Tabulated are calculated density and volume per atom (PBE, the unnamed code) for 6 crystals that contain vanadium. The mean atomic mass is not a calculated result but follows from the formula.

| crystal | mean atomic mass (u) | density (g/cm³) | volume per atom (Å³) |
|---|---|---|---|
| HfV2WO8 (P2) | 49.35 | 6.538 | 12.53 |
| Sr2ScVO6 (I4/m) | 36.71 | 4.894 | 12.46 |
| VO2 (I4/m) | 27.65 | 3.782 | 12.14 |
| ScNb2VB4 (Cm) | 40.62 | 6.002 | 11.24 |
| VCo4Ni3Si4 (Pm) | 47.92 | 7.162 | 11.11 |
| TiVO4 (I4_1md) | 27.13 | 4.341 | 10.38 |

- Among these crystals, VCo4Ni3Si4 shows the highest density and VO2 the lowest, with 7.162 g/cm³ and 3.782 g/cm³.
- Mean atomic mass and density tend to increase together across the table.
- One departure: HfV2WO8 exceeds VCo4Ni3Si4 in mean atomic mass (49.35 u against 47.92 u), while its density of 6.538 g/cm³ is lower than the 7.162 g/cm³ of VCo4Ni3Si4.
- Despite heavier atoms, HfV2WO8 falls below VCo4Ni3Si4 in density since its volume per atom, 12.53 Å³, is larger than 11.11 Å³.